**Distance to the site's neighbours, density of states near the Fermi level and change in volume per atom of point defects in crystals that contain aluminium**

For 10 point defects in crystals that contain aluminium, the distance to the site's neighbours, density of states near the Fermi level and change in volume per atom were calculated with PBE. The program used was GPAW 26.7.0. The table below shows the results.

```
crystal	crystal structure	defect	mean distance to neighbours (Å)	DOS within 0.4 eV of the Fermi level (states/eV per atom)	change in volume (%)
Nb2AlC	P6_3/mmc	Cd-doped, −0.75% biaxial strain in the (0001) plane, cell of 32 atoms	3.015	0.387	0.8
AlGa3Sb3As	P3m1	16.7% Se	2.581	0.144	-1.7
Zn2Al5	C2/m	6.67% Ge	2.869	0.377	0.6
Al10WMo	P312	Si-doped, cell of 36 atoms	2.772	0.208	-0.5
Al	fcc	3.7% Pb	2.983	0.452	4.0
AlInBAs3	P3m1	Cd-doped, cell of 24 atoms	2.582	0.108	-1.3
Al3Cu2	P-3m1	11.1% Sn	2.885	0.326	5.0
Ti3AlC2	P6_3/mmc	16.7% Nb	2.144	0.340	0.8
Al2NiRu	P4mm	16.7% Sn	2.870	0.479	4.5
AlCu3	Cu3Au type	Sn-doped, cell of 32 atoms	2.735	0.280	3.0
```

- As a rule of thumb for this table, the larger the distance to the site's neighbours, the higher the density of states near the Fermi level. Not every pair of crystals follows it.
- The tendency does not hold for Si-doped Al10WMo and Ti3AlC2 with 16.7% Nb. For Si-doped Al10WMo, the distance to the site's neighbours is 2.772 Å and the density of states near the Fermi level is 0.208 states/eV per atom. For Ti3AlC2 with 16.7% Nb, they are 2.144 Å and 0.340 states/eV per atom. So Si-doped Al10WMo has the larger distance to the site's neighbours but the lower density of states near the Fermi level.
- Al3Cu2 with 11.1% Sn and Al2NiRu with 16.7% Sn have nearly the same distance to the site's neighbours (2.885 Å and 2.870 Å), but clearly different densities of states near the Fermi level (0.326 states/eV per atom and 0.479 states/eV per atom).